# Crystals of space group C2: volume per atom and density

Calculations with LDA in GPAW 26.7.0 gave volume per atom and density for 9 crystals of space group C2, as tabulated below. The mean atomic mass needs no calculation. It is fixed by the formula.

| crystal | volume per atom (Å³) | density (g/cm³) | mean atomic mass (u) |
|---|---|---|---|
| Al8Cu3Rh | 14.34 | 4.92 | 42.5 |
| SiGeO4 | 14.82 | 3.08 | 27.5 |
| MgBe3Ge4P8 | 18.07 | 3.39 | 36.9 |
| Al2Ga4As3P3 | 21.17 | 4.25 | 54.2 |
| SiGeSe2S2 | 23.06 | 3.87 | 53.8 |
| TeSe2 | 25.12 | 6.29 | 95.2 |
| SnPbSeS | 25.44 | 7.13 | 109.2 |
| In3As2P | 26.30 | 5.53 | 87.5 |
| Te2Se | 27.85 | 6.64 | 111.4 |

Volume per atom generally follows mean atomic mass: crystals whose mean atomic mass is higher mostly have a larger volume per atom. The tendency does not hold for Al8Cu3Rh and SiGeO4. With mean atomic mass values of 42.5 u and 27.5 u, the volume per atom of Al8Cu3Rh is smaller: 14.34 Å³ against 14.82 Å³.

The 4 entries that contain selenium have an average volume per atom of 25.37 Å³, compared with 18.94 Å³ for all other entries. Of all entries, Te2Se shows the largest volume per atom and Al8Cu3Rh the smallest: 27.85 Å³ against 14.34 Å³.